Elemental crystals and their calculated density and volume per atom

This brief covers 12 elemental crystals. Their density and volume per atom, as listed in the table, were calculated with BLYP+D3(BJ) in VASP.

| crystal | structure | density (g/cm³) | volume per atom (Å³) |
|---|---|---|---|
| Ba | Pm-3m | 4.0 | 57.04 |
| Ir | fcc | 22.0 | 14.49 |
| Cu | P6_3/mmc | 9.4 | 11.18 |
| Hf | hcp | 13.9 | 21.33 |
| Pb | fcc | 11.2 | 30.82 |
| Te | R-3m | 6.6 | 32.07 |
| C | C2/m | 2.3 | 8.62 |
| Cu | hcp | 9.5 | 11.16 |
| Sb | hcp | 7.5 | 26.87 |
| As | Pm-3m | 6.2 | 20.18 |
| Ta | hcp | 16.7 | 18.01 |
| Mg | hcp | 2.0 | 20.55 |

Within this set, the volume per atom shows no consistent dependence on the density. For reference, density is the ratio of mean atomic mass to volume per atom. Expressed in u and Å³, this ratio is converted to g/cm³ by a factor of 1.6605. Among the crystals listed, Ba has the largest volume per atom (57.04 Å³) and C the smallest (8.62 Å³).